UPET 0.3.1 calculations at the PET-OMAD-S level provide the elastic constant C33, elastic constant C11 and minimum optical phonon frequency listed here for 12 crystals of three elements. The mean atomic mass is not a calculated result but follows from the formula.

```
crystal   structure  mean atomic mass (u)  C33 (GPa)  C11 (GPa)  min. optical phonon at Γ (cm⁻¹)
La6MgSi      P4/mmm                 110.7      51.91       52.7                             27.4
CaSnBi2      P4/mmm                 144.2      55.05       61.2                             55.4
Bi8Se3S        P3m1                 161.7      61.42       65.9                             20.5
YVSe4      I4_1/amd                  76.0      96.02       86.4                            -26.7
Y3Si2Cl       P-3m1                  59.7      96.62       95.7                             90.9
BaLi4N2    I4_1/amd                  27.6     108.42      112.7                             57.2
Al6Cu2Ru     I4/mmm                  43.3     152.88      158.0                            100.4
GeSnS2       P4/mmm                  63.9     161.59      104.3                           -139.6
GaInO3          R3c                  46.5     234.16      317.6                            133.3
Zr3Si3N8        P-6                  33.6     306.55      139.6                           -141.7
PdMoGe       P4/nmm                  91.7     334.22      203.5                             73.9
ZrHf4C5        R-3m                  86.5     396.23      424.9                             80.6
```

Crystals with a higher elastic constant C11 mostly have a higher elastic constant C33 as well. BaLi4N2 and GeSnS2 go against this tendency. The elastic constant C11 of BaLi4N2 is higher (112.7 GPa against 104.3 GPa), but its elastic constant C33 is lower (108.42 GPa against 161.59 GPa). The highest elastic constant C33 in the table belongs to ZrHf4C5 (396.23 GPa), the lowest to La6MgSi (51.91 GPa). Negative entries in the frequency table below should be read as imaginary frequencies. Where they occur, the structure is not stable in this form.